The table lists 12 films that contain carbon with their work function, mean nearest-neighbour distance and surface energy, calculated with PBEsol in the unnamed plane-wave code.

| crystal | crystal structure | film | work function (eV) | mean nearest-neighbour distance (Å) | surface energy (J/m²) |
|---|---|---|---|---|---|
| Zr3C2N(10-10) | P-31m | 9.7 Å | 3.3 | 2.21 | 2.9 |
| ZrSiC2(11-20) | P3m1 | 4.9 Å | 3.5 | 1.94 | 1.8 |
| HfTa2C3(001) | I4/mmm | 20.2 Å | 3.7 | 2.20 | 1.9 |
| Ta2C(10-10) | CdI2 type | 16.1 Å | 3.7 | 2.15 | 4.0 |
| HfTaC2(11-20) | R-3m | 9.6 Å | 3.8 | 2.16 | 3.8 |
| ZrHfC2(10-10) | R-3m | 4.7 Å | 3.9 | 2.15 | 4.2 |
| ScGa3C3(11-20) | P-6m2 | 5.1 Å | 4.0 | 1.98 | 0.8 |
| Si2C(001) | Fd-3m | 10.1 Å | 4.0 | 2.00 | 1.0 |
| Ti2CN(001) | Pmmn | 6.0 Å | 4.1 | 2.01 | 4.1 |
| TaC(110) | rock salt | 7.8 Å | 4.1 | 2.14 | 3.7 |
| WSiC2(11-20) | P6_3mc | 7.7 Å | 4.7 | 1.89 | 2.2 |
| SiC(11-20) | R3m | 4.6 Å | 5.1 | 1.71 | 2.8 |

Of all entries, the work function is largest for SiC(11-20), at 5.1 eV, and smallest for Zr3C2N(10-10), at 3.3 eV. The work function and the mean nearest-neighbour distance tend to move in opposite directions. ZrHfC2(10-10) and ZrSiC2(11-20) run against this. ZrHfC2(10-10) has the larger work function (3.9 eV against 3.5 eV), but its mean nearest-neighbour distance, 2.15 Å, is larger than the 1.94 Å of ZrSiC2(11-20). Split by whether they contain zirconium, the crystals give mean work functions of 3.6 eV (3 crystals) and 4.1 eV (the rest).